Crystals that contain molybdenum: calculated volume per atom and density of states near the Fermi level

For 10 crystals that contain molybdenum, we calculated the volume per atom and density of states near the Fermi level with PBE, using SIESTA 5.4.2. The results are collected in the table below. The mean atomic mass in the table is not a result of the calculations but follows directly from the formula.

```
crystal      structure  volume per atom (Å³)  DOS within 0.2 eV of the Fermi level (states/eV per atom)  mean atomic mass (u)
MoH2          fluorite                  7.17                                                       0.43                    33
TiMoN2          P4/mmm                  9.95                                                       0.61                    43
MoN           P6_3/mmc                 10.15                                                       0.40                    55
ZrMoN2        P6_3/mmc                 11.15                                                       0.28                    54
Mn3PdIrMo3          Pm                 13.79                                                       1.22                    94
TiNiWMo          F-43m                 14.82                                                       1.28                    97
MoBiN3            P4mm                 14.84                                                       0.15                    69
Al3Mo       Cu3Au type                 15.32                                                       0.73                    44
MoAs              Pnma                 16.74                                                       0.64                    85
TaMo              Cmmm                 16.92                                                       0.72                   138
```

Among these crystals, TaMo has the largest volume per atom, 16.92 Å³, and MoH2 the smallest, 7.17 Å³. Crystals with a larger volume per atom tend to have a higher mean atomic mass as well, although the trend is not strict.

Al3Mo runs against this trend. Its volume per atom is larger than that of Mn3PdIrMo3 (15.32 Å³ against 13.79 Å³), yet its mean atomic mass is lower (44 u against 94 u). One more departure from the trend concerns MoAs and TiNiWMo, where the crystal with the larger volume per atom, MoAs at 16.74 Å³ against 14.82 Å³, does not have the expected mean atomic mass: its value of 85 u is lower than the 97 u found for TiNiWMo. Although the volume per atom of MoAs (16.74 Å³) is close to that of TaMo (16.92 Å³), their mean atomic masses differ clearly, at 85 u and 138 u.

Because PBE usually gives volumes slightly larger than measured, the densities it gives are usually slightly too low.